### Longitudinal speed of sound, maximum zone-centre phonon frequency without LO shift, Poisson's ratio and Young's modulus of crystals that contain titanium

Calculations with PET-OMat-S in UPET 0.3.1 were carried out for 15 crystals that contain titanium, and the resulting longitudinal speed of sound, maximum zone-centre phonon frequency without LO shift, Poisson's ratio and Young's modulus are tabulated below.

```
crystal                longitudinal speed of sound (km/s)  max. phonon at Γ, no LO shift (cm⁻¹)  Poisson's ratio  Young's modulus (GPa)
Y3TiO6 (P-62m)                                        6.1                                   613            0.369                   83.4
YTiGa (P4/nmm)                                        4.6                                   228            0.296                   85.2
Ti2Al5Pt (P2)                                         5.5                                   354            0.358                  102.0
TiAlCoAg (Pmmm)                                       5.3                                   337            0.344                  124.1
Ti3Al3Ru2 (Pmm2)                                      6.0                                   363            0.336                  141.2
TiFe2PbO6 (R3)                                        5.8                                   635            0.336                  142.7
Ti2TaAl2W3 (C2)                                       4.9                                   322            0.321                  189.5
Hf4TiSi2GeO16 (P-4m2)                                 6.8                                   997            0.320                  224.9
TiCrN (P3m1)                                          7.3                                   605            0.302                  229.4
TiWSi2 (Pmc2_1)                                       6.1                                   436            0.290                  235.7
TiNbSi2Ge2 (C2)                                       6.6                                   361            0.214                  238.5
Ti4Co7Si3Ge3 (R3m)                                    6.8                                   414            0.249                  266.9
HfTi3N2 (Amm2)                                        6.8                                   582            0.261                  274.8
TiNb2Si6 (C222)                                       7.9                                   390            0.206                  283.9
TiNi3Ir3W (Pmm2)                                      5.3                                   242            0.290                  322.1
```

- Crystals with a higher Poisson's ratio tend to have a lower Young's modulus.
- An exception is TiFe2PbO6: its Poisson's ratio is higher than that of YTiGa (0.336 against 0.296), yet its Young's modulus is higher (142.7 GPa against 85.2 GPa).
- TiNi3Ir3W and TiNbSi2Ge2 also run counter to the tendency, since for TiNi3Ir3W a higher Poisson's ratio (0.290 vs. 0.214 for TiNbSi2Ge2) is accompanied by a higher Young's modulus (322.1 GPa vs. 238.5 GPa for TiNbSi2Ge2).
- A mean Poisson's ratio of 0.256 is found for the 5 crystals that contain silicon, compared with 0.321 for the rest.

Whether all of these crystals can be made is not shown by calculations of this kind. Some of them exist only on paper.